The table lists the maximum atomic spin moment, density and volume per atom of 11 crystals of space group I4_1/amd, calculated with PBEsol in the unnamed code.

```
crystal	max. spin moment of an atom (μB)	density (g/cm³)	volume per atom (Å³)
Na2NiCl4	1.4	2.592	22.6
MgCr2O4	2.3	4.486	10.2
PaCl4	0.9	4.814	25.7
Mn3O4	3.8	4.903	11.1
ZnCr2O4	2.3	5.489	10.1
PaBr4	0.9	6.014	30.4
HoAgS2	3.7	6.832	20.5
HoAgSe2	3.7	7.774	23.0
TiAg	1.0	7.793	16.6
HoAgTe2	3.6	7.903	27.7
NiPd	0.8	10.851	12.6
```

The largest maximum atomic spin moment here belongs to Mn3O4 (3.8 μB), and the smallest to NiPd (0.8 μB). The volume per atom shows no obvious dependence on the maximum atomic spin moment across the table.